The mean nearest-neighbour distance and degree of spin polarisation near the Fermi level of crystals that contain neodymium

For 10 crystals that contain neodymium we tabulate the mean nearest-neighbour distance and degree of spin polarisation near the Fermi level. These are computed results, obtained with PBE using VASP 6.6.1.

```
crystal           structure  mean nearest-neighbour distance (Å)  degree of spin polarisation (%)
NdTiSO2              P4/mmm                                2.235                               73
Nd2Zn3Tl3              Pmmm                                3.214                               41
NdAlO3     cubic perovskite                                2.037                              100
NdNiAuSi3             P-6m2                                2.600                               56
NdB6                  Pm-3m                                1.849                               96
NdO             zinc blende                                2.356                               99
NdCoB2               Pmn2_1                                2.052                               68
NdNiO3     cubic perovskite                                2.051                               88
NdY                    R-3m                                3.614                               60
NaNdZr2O6             Fm-3m                                2.240                               89
```

Of the crystals listed, NdAlO3 has the highest degree of spin polarisation near the Fermi level (100 %) and Nd2Zn3Tl3 the lowest (41 %). As a general trend, a crystal with a larger mean nearest-neighbour distance tends to have a lower degree of spin polarisation near the Fermi level.

Compare NdO with NdCoB2. The mean nearest-neighbour distance is 2.356 Å for NdO and 2.052 Å for NdCoB2, so NdO has the larger mean nearest-neighbour distance, but its degree of spin polarisation near the Fermi level is higher: 99 % against 68 %. Compare NdAlO3 and NdCoB2: their mean nearest-neighbour distances are almost equal, at 2.037 Å and 2.052 Å, whereas their degrees of spin polarisation near the Fermi level differ markedly, at 100 % and 68 %. If we separate out the 5 crystals that contain oxygen, their mean degree of spin polarisation near the Fermi level comes to 90 %, compared with 64 % for the rest.